For 10 crystals that contain molybdenum we calculated the Fermi velocity and density of states near the Fermi level with TPSS, using VASP, and collected the results in the table below. The structures used here are not relaxed with the same method. They were relaxed earlier with PBEsol. Unlike the other columns, the mean atomic mass does not come from the calculations but from the formula of each crystal.

| crystal | mean Fermi velocity (×10⁵ m/s) | DOS within 0.2 eV of the Fermi level (states/eV per atom) | mean atomic mass (u) |
|---|---|---|---|
| NbWMo2 (P2/m) | 7.417 | 0.447 | 117.2 |
| TaMo (R-3m) | 5.741 | 0.896 | 138.4 |
| WMo (R-3m) | 6.749 | 0.764 | 139.9 |
| IrMo (Pmma) | 5.794 | 0.667 | 144.1 |
| WMo2 (Fmmm) | 7.384 | 0.559 | 125.2 |
| AgMo (WC type) | 6.018 | 0.724 | 101.9 |
| W3Mo (P2/m) | 7.467 | 0.479 | 161.9 |
| WMo (Cmmm) | 7.847 | 0.521 | 139.9 |
| NbMo (R-3m) | 5.927 | 0.878 | 94.4 |
| AgMo (Pmma) | 3.893 | 0.814 | 101.9 |

WMo (Cmmm) has the highest Fermi velocity in the table, at 7.847 ×10⁵ m/s. The lowest Fermi velocity belongs to AgMo (Pmma), at 3.893 ×10⁵ m/s. Across the table, a higher Fermi velocity tends to go with a lower density of states near the Fermi level. WMo (R-3m) and IrMo are an example where the tendency fails: the Fermi velocity of WMo (R-3m) is higher (6.749 ×10⁵ m/s against 5.794 ×10⁵ m/s), and still its density of states near the Fermi level, 0.764 states/eV per atom, is higher than the 0.667 states/eV per atom found for IrMo. TaMo and IrMo have nearly the same Fermi velocity (5.741 ×10⁵ m/s and 5.794 ×10⁵ m/s) but clearly different densities of states near the Fermi level: 0.896 states/eV per atom and 0.667 states/eV per atom. The 5 crystals that contain tungsten have a mean Fermi velocity of 7.373 ×10⁵ m/s. The others have a mean of 5.475 ×10⁵ m/s.